Calculations with r2SCAN in VASP gave the effective electron mass and density of the 10 crystals that contain strontium listed here.

<table>
<tr><th>crystal</th><th>electron mass (mₑ)</th><th>density (g/cm³)</th></tr>
<tr><td>BaSr2Hf4PbO12 (I4/mmm)</td><td>0.799</td><td>8.444</td></tr>
<tr><td>BaSrHf2O6 (I-42m)</td><td>0.601</td><td>8.022</td></tr>
<tr><td>SrCaHf2O6 (Fm-3m)</td><td>0.502</td><td>7.059</td></tr>
<tr><td>Sr2HfSnO6 (P4/mcc)</td><td>0.453</td><td>7.017</td></tr>
<tr><td>Sr3HfTi2O9 (P-3m1)</td><td>0.665</td><td>5.994</td></tr>
<tr><td>SrTlI3 (Cmcm)</td><td>0.517</td><td>5.101</td></tr>
<tr><td>KSrZrNbO6 (P4_2/mmc)</td><td>0.528</td><td>4.977</td></tr>
<tr><td>Sr2MnO3 (C2/c)</td><td>0.408</td><td>4.922</td></tr>
<tr><td>Sr4SeS3 (Pm-3m)</td><td>0.408</td><td>3.832</td></tr>
<tr><td>Sr2IBr2Cl (P3m1)</td><td>0.454</td><td>2.938</td></tr>
</table>

The density ranged from 2.938 g/cm³ for Sr2IBr2Cl to 8.444 g/cm³ for BaSr2Hf4PbO12. The table showed a tendency for crystals of higher density to have a larger effective electron mass. The tendency did not hold for Sr2HfSnO6 and KSrZrNbO6. With a higher density (7.017 g/cm³ against 4.977 g/cm³), Sr2HfSnO6 nevertheless had the smaller effective electron mass of the two (0.453 mₑ against 0.528 mₑ).